**Computed distance to the site's neighbours and density of states near the Fermi level of point defects in crystals that contain sulfur**

Listed below are 11 point defects in crystals that contain sulfur together with their distance to the site's neighbours and density of states near the Fermi level. These quantities were computed with r2SCAN, and the calculations were run in VASP.

```
crystal      crystal structure                             defect  mean distance to neighbours (Å)  DOS within 0.4 eV of the Fermi level (states/eV per atom)
TiS2                         –                    6.25% Ta, sheet                            2.443                                                      0.307
Hf3Te2Se2S2                  –  Bi-doped, sheet, cell of 27 atoms                            3.008                                                      0.143
YS                   rock salt                           12.5% Se                            2.908                                                      0.415
SnSb2Te2S2                R-3m                             25% Ag                            2.803                                                      0.310
Ti5S8                     C2/m         Cl-doped, cell of 26 atoms                            2.615                                                      0.584
ZrSnSe2S2                    –                    16.7% Al, sheet                            2.525                                                      0.215
Zr2CS                 P6_3/mmc         Hf-doped, cell of 32 atoms                            2.289                                                      0.220
KCu4S3                  P4/mmm          I-doped, cell of 32 atoms                            2.927                                                      0.415
ZrWS4                       Pc                           6.25% Sb                            3.036                                                      0.416
NbWTe2S2                     –                      25% Ta, sheet                            2.619                                                      0.544
Na2TiCuS4                P-6m2                           6.25% Cl                            2.406                                                      0.462
```

The largest distance to the site's neighbours in the table belongs to ZrWS4 with 6.25% Sb, with 3.036 Å. The smallest distance to the site's neighbours is that of Hf-doped Zr2CS, with 2.289 Å. No evident connection between the distance to the site's neighbours and the density of states near the Fermi level can be discerned in these data.